The values in this table come from PET-OMat-S calculations in UPET 0.3.1 and cover the volume per atom and density of 11 crystals that contain vanadium. The mean atomic mass in the table follows from the formula and is not a calculated result.

| crystal | structure | mean atomic mass (u) | volume per atom (Å³) | density (g/cm³) |
|---|---|---|---|---|
| V2AlC | R3m | 35.22 | 12.030 | 4.861 |
| Ti2VSi5Ge | I4mm | 39.97 | 14.195 | 4.676 |
| VGa2 | P6/mmm | 63.46 | 14.921 | 7.063 |
| HfNbVMoO8 | P2 | 45.52 | 13.401 | 5.641 |
| MgVSbO6 | Cm | 32.56 | 12.165 | 4.444 |
| HfTi2VO8 | P2 | 37.76 | 12.301 | 5.098 |
| TaVW2 | P2/m | 149.89 | 15.985 | 15.571 |
| ZrHfV4 | F-43m | 78.91 | 16.400 | 7.990 |
| VW | R-3m | 117.39 | 15.247 | 12.785 |
| ZrTi2V2N5 | Immm | 35.89 | 9.875 | 6.035 |
| HfTiV2N4 | Pmm2 | 48.03 | 9.875 | 8.077 |

Ranking the crystals by mean atomic mass and by volume per atom gives broadly similar orders, with a higher mean atomic mass usually meaning a larger volume per atom. Counter to this tendency, the volume per atom of HfTiV2N4 (9.875 Å³) is smaller than that of HfTi2VO8 (12.301 Å³), even though the mean atomic mass of HfTiV2N4 is higher (48.03 u vs 37.76 u). The 4 crystals that contain titanium have a mean volume per atom of 11.562 Å³, the others a mean of 14.307 Å³.